Films with (11-20) faces, electron affinity and ionisation energy

For 8 films with (11-20) faces, the table gives the electron affinity and ionisation energy as calculated with PBE in VASP. Before these calculations, the structures were relaxed with PBEsol.

\begin{tabular}{lrrrr}
\hline
crystal & crystal structure & film & electron affinity (eV) & ionisation energy (eV) \\
\hline
ScInN2(11-20) & – & 8 Å, N at the surface & 3.9 & 3.9 \\
GePb4Te4Se(11-20) & R3m & 6.6 Å & 4.1 & 4.6 \\
CdSiN2(11-20) & R3m & 4.7 Å & 4.6 & 5.1 \\
NaBiS2(11-20) & R-3m & 6.0 Å & 3.9 & 4.5 \\
AgBr(11-20) & wurtzite & 13.1 Å & 4.6 & 6.1 \\
Al2CS(11-20) & R3m & 6.8 Å & 4.0 & 4.2 \\
CdPbTe2(11-20) & R-3m & 6.6 Å & 4.4 & 4.5 \\
CdSnSb2(11-20) & R3m & 9.3 Å & 4.4 & 4.5 \\
\hline
\end{tabular}

In most cases, a crystal whose ionisation energy is higher also has a larger electron affinity. GePb4Te4Se(11-20) and CdPbTe2(11-20) run against this tendency. GePb4Te4Se(11-20) has the higher ionisation energy, 4.6 eV against 4.5 eV, but its electron affinity, 4.1 eV, is smaller than the 4.4 eV of CdPbTe2(11-20). The ionisation energy ranges from 3.9 eV for ScInN2(11-20) to 6.1 eV for AgBr(11-20).